Below are density and lattice parameter a of 20 crystals of the CsCl type, calculated with LDA using VASP. The mean atomic mass column is taken from the formula, not calculated.

| crystal | mean atomic mass (u) | density (g/cm³) | a (Å) |
|---|---|---|---|
| ZnO | 41 | 7.5 | 2.62 |
| LiV | 29 | 4.0 | 2.89 |
| RuSi | 65 | 8.8 | 2.90 |
| CuPd | 85 | 11.2 | 2.93 |
| SnO | 67 | 7.9 | 3.05 |
| TiZn | 57 | 6.5 | 3.07 |
| NbRu | 97 | 10.6 | 3.12 |
| CdAg | 110 | 10.5 | 3.27 |
| AgCl | 72 | 6.8 | 3.28 |
| LiPb | 107 | 8.7 | 3.45 |
| TlS | 118 | 9.4 | 3.47 |
| AsTe | 101 | 7.6 | 3.53 |
| PbSe | 143 | 9.6 | 3.67 |
| YIn | 102 | 6.8 | 3.67 |
| BaS | 85 | 5.3 | 3.76 |
| CaMg | 32 | 1.9 | 3.85 |
| PbTe | 167 | 9.5 | 3.88 |
| RbGe | 79 | 4.2 | 3.96 |
| SrMg | 56 | 2.8 | 4.05 |
| BaHg | 169 | 8.4 | 4.06 |

The density ranges from 1.9 g/cm³ for CaMg to 11.2 g/cm³ for CuPd. A higher mean atomic mass usually goes with a higher density. One exception is BaHg. Its mean atomic mass is higher than that of CuPd (169 u vs 85 u), but its density is lower (8.4 g/cm³ vs 11.2 g/cm³). Although the atoms of BaHg are heavier, each takes up 33.4 Å³ compared with 12.6 Å³ in CuPd. Density is mean atomic mass divided by volume per atom, so BaHg ends up the less dense of the two. Another exception is YIn against RuSi. The mean atomic mass of YIn is higher, 102 u against 65 u, but its density of 6.8 g/cm³ is lower than the 8.8 g/cm³ of RuSi. Density is mean atomic mass over volume per atom. The volume per atom is 24.8 Å³ for YIn and 12.1 Å³ for RuSi, and that difference is large enough to make YIn less dense despite its heavier atoms.